I have now computed mean nearest-neighbour distance, band gap and formation energy for 8 crystals that contain magnesium with PBE, running GPAW, and the results are collected in the following table.

| crystal | structure | mean nearest-neighbour distance (Å) | band gap (eV) | formation energy (eV/atom) |
|---|---|---|---|---|
| MgAl | WC type | 3.01 | 0.00 | 0.04 |
| SrMgGe | P-6m2 | 2.96 | 0.00 | -0.40 |
| MgZn5Cd2Se8 | P3m1 | 2.52 | 0.88 | -0.74 |
| MgMoPb2O6 | C2/m | 2.09 | 1.34 | -1.78 |
| MgTe | rock salt | 2.98 | 0.44 | -0.81 |
| MgHgTeSe | Pmm2 | 2.70 | 0.45 | -0.62 |
| Li2Mg | Cmcm | 2.94 | 0.00 | -0.04 |
| MgGeN2 | R-3m | 2.10 | 2.25 | -0.32 |

I find the largest mean nearest-neighbour distance for MgAl, at 3.01 Å, and the smallest mean nearest-neighbour distance for MgMoPb2O6, at 2.09 Å. Broadly, a crystal with a larger mean nearest-neighbour distance has a smaller band gap in these results. I note an exception in MgTe compared with Li2Mg: its mean nearest-neighbour distance is larger (2.98 Å versus 2.94 Å), while its band gap is larger (0.44 eV versus 0.00 eV). MgMoPb2O6 and MgGeN2 have nearly the same mean nearest-neighbour distance (2.09 Å and 2.10 Å), yet their band gap differs clearly, at 1.34 eV against 2.25 eV. I expect these band gaps to be on the low side, since PBE usually gives band gaps smaller than measured.